We compute the change in volume per atom, gap between filled and empty levels and substitution energy of 9 point defects in crystals that contain boron with r2SCAN+rVV10, using the unnamed plane-wave code, and collect the results in the table.

```
crystal,crystal structure,defect,change in volume (%),gap between filled and empty levels (eV),substitution energy (eV)
AgBC4N4,P-43m,"Al-doped, cell of 40 atoms",5.4,4.3,0.010
BaGeB2O6,R-3,"S-doped, cell of 40 atoms",3.2,4.1,4.056
BaBBiS4,P-1,"In-doped, cell of 42 atoms",1.7,1.8,1.026
BN,R3m,"C-doped, cell of 64 atoms",0.4,1.2,4.399
GaBO3,R-3c,"Ge-doped, cell of 40 atoms",3.2,0.7,5.682
SrSnB2O6,R-3,"Bi-doped, cell of 40 atoms",2.6,0.4,3.269
CuBSe2,I-42d,"Cl-doped, cell of 32 atoms",1.2,0.0,0.847
AlInB2P4,Amm2,"Si-doped, cell of 32 atoms",-0.8,0.0,1.509
BP,R3m,"O-doped, cell of 50 atoms",-2.8,0.0,-0.030
```

Where the gap between filled and empty levels is larger, the change in volume per atom is usually larger too. In-doped BaBBiS4 and Ge-doped GaBO3 run against this tendency: In-doped BaBBiS4 has the larger gap between filled and empty levels of the two (1.8 eV against 0.7 eV), yet its change in volume per atom, 1.7 %, is smaller than that of Ge-doped GaBO3, 3.2 %.